Maximum atomic spin moment, surface energy and density of states near the Fermi level of films with (0001) faces

Here we look at 9 films with (0001) faces. The table shows their maximum atomic spin moment, surface energy and density of states near the Fermi level. We calculated these values with PBEsol, using VASP.

| crystal | crystal structure | film | max. spin moment of an atom (μB) | surface energy (J/m²) | DOS within 0.2 eV of the Fermi level (states/eV per atom) |
|---|---|---|---|---|---|
| GaFe3(0001) | P6_3/mmc | 8.2 Å | 2.4 | 2.17 | 0.8 |
| Co3Mo(0001) | P6_3/mmc | 6.0 Å | 0.8 | 3.01 | 1.1 |
| Mn3Ge(0001) | P6_3/mmc | 4.1 Å | 0.9 | 2.01 | 1.0 |
| Sm(0001) | hcp | 8.9 Å | 5.7 | 0.69 | 9.1 |
| FeCo2(0001) | P-3m1 | 18.2 Å | 2.4 | 2.59 | 1.2 |
| Co(0001) | P6_3/mmc | 13.9 Å | 1.7 | 2.46 | 0.9 |
| Co3W(0001) | P6_3/mmc | 8.1 Å | 0.6 | 3.14 | 1.0 |
| MnFe2(0001) | P-3m1 | 4.8 Å | 2.7 | 2.90 | 1.0 |
| CrSn2(0001) | P6_422 | 7.4 Å | 3.3 | 0.59 | 0.7 |

A pattern appears when we sort by surface energy. As the surface energy becomes higher, the maximum atomic spin moment mostly becomes smaller. Some crystals may break the pattern. Here is one exception. The surface energy of MnFe2(0001) is 2.90 J/m², and that of Mn3Ge(0001) is 2.01 J/m². So MnFe2(0001) has the higher surface energy. But the maximum atomic spin moment of MnFe2(0001) is larger: 2.7 μB, compared with 0.9 μB for Mn3Ge(0001). Now split the table into two groups. 4 crystals contain cobalt. Their mean maximum atomic spin moment is 1.4 μB. The remaining crystals have a mean maximum atomic spin moment of 3.0 μB.